# Calculated substitution energy, change in volume per atom and distance to the site's neighbours of point defects in crystals that contain aluminium

The table holds calculated substitution energy, change in volume per atom and distance to the site's neighbours for 11 point defects in crystals that contain aluminium. The method was LDA, and the program was Quantum ESPRESSO 7.5.

| crystal | crystal structure | defect | substitution energy (eV) | change in volume (%) | mean distance to neighbours (Å) |
|---|---|---|---|---|---|
| Ti4AlInC2 | P-6m2 | Si-doped, cell of 32 atoms | -0.6 | -1.04 | 2.91 |
| Sc2Al2InN5 | R3m | Co-doped, cell of 40 atoms | 3.1 | -0.74 | 2.06 |
| Sc2AlInN4 | P2/m | Ti-doped, −0.5% biaxial strain in the (001) plane, cell of 32 atoms | 0.9 | -0.57 | 2.09 |
| TiAl2 | I4_1/amd | Zn-doped, cell of 24 atoms | 0.3 | -0.51 | 2.76 |
| Al2AsP | P-4m2 | Se-doped, cell of 32 atoms | 0.2 | -0.34 | 2.52 |
| Al2SbAs | R3m | Si-doped, cell of 28 atoms | 1.8 | 0.03 | 2.52 |
| Sc2AlInO6 | R3 | Ge-doped, cell of 40 atoms | 5.2 | 1.08 | 1.92 |
| GaAlN2 | P3m1 | Ge-doped, cell of 36 atoms | 2.7 | 1.11 | 1.90 |
| AlRu | CsCl type | Au-doped, cell of 32 atoms | 2.6 | 1.15 | 2.59 |
| MgAl2InSi2 | Pmn2_1 | Sb-doped, cell of 24 atoms | 0.1 | 3.84 | 2.96 |
| NbCrAlC | P6_3mc | Ge-doped, cell of 32 atoms | 3.1 | 3.87 | 2.39 |

There is a trend. A larger distance to the site's neighbours tends to go with a lower substitution energy. Compare Au-doped AlRu and Ti-doped Sc2AlInN4. The distance to the site's neighbours is larger for Au-doped AlRu, 2.59 Å against 2.09 Å. Still, the substitution energy of Au-doped AlRu is higher, 2.6 eV against 0.9 eV. Of all the crystals, Ge-doped Sc2AlInO6 has the highest substitution energy. It is 5.2 eV. At the other end stands Si-doped Ti4AlInC2, with -0.6 eV. Ge-doped Sc2AlInO6 and Ge-doped GaAlN2 are almost alike in distance to the site's neighbours, with 1.92 Å and 1.90 Å. In substitution energy they are clearly apart, with 5.2 eV and 2.7 eV.